**Calculated minimum optical phonon frequency, mean nearest-neighbour distance, maximum zone-centre phonon frequency without LO shift and density of crystals that contain tellurium**

Values of minimum optical phonon frequency, mean nearest-neighbour distance, maximum zone-centre phonon frequency without LO shift and density were computed with CHGNet 0.3.0+D3(BJ) in the chgnet package for 7 crystals that contain tellurium. They are listed below.

```
crystal           min. optical phonon at Γ (cm⁻¹)  mean nearest-neighbour distance (Å)  max. phonon at Γ, no LO shift (cm⁻¹)  density (g/cm³)
Al4Te2SeS (P3m1)                               13                               2.5079                                   420              3.9
Sb2Te3 (R-3m)                                  14                               3.0227                                   124              6.6
ZnTe (P6_3mc)                                  15                               2.6358                                   164              5.7
ZnCdTe2 (P3m1)                                 16                               2.6862                                   155              5.8
BiTeBr (Pnma)                                  17                               3.0511                                   117              7.2
Cd2TeSe (P-4m2)                                18                               2.7027                                   131              5.7
BiSbTe3 (R3m)                                  22                               3.0568                                   141              7.3
```

For most crystals in the table, a higher density corresponds to a larger mean nearest-neighbour distance. One exception is ZnCdTe2. Its density is higher than that of Cd2TeSe (5.8 g/cm³ against 5.7 g/cm³), but its mean nearest-neighbour distance, 2.6862 Å, is smaller than that of Cd2TeSe, 2.7027 Å.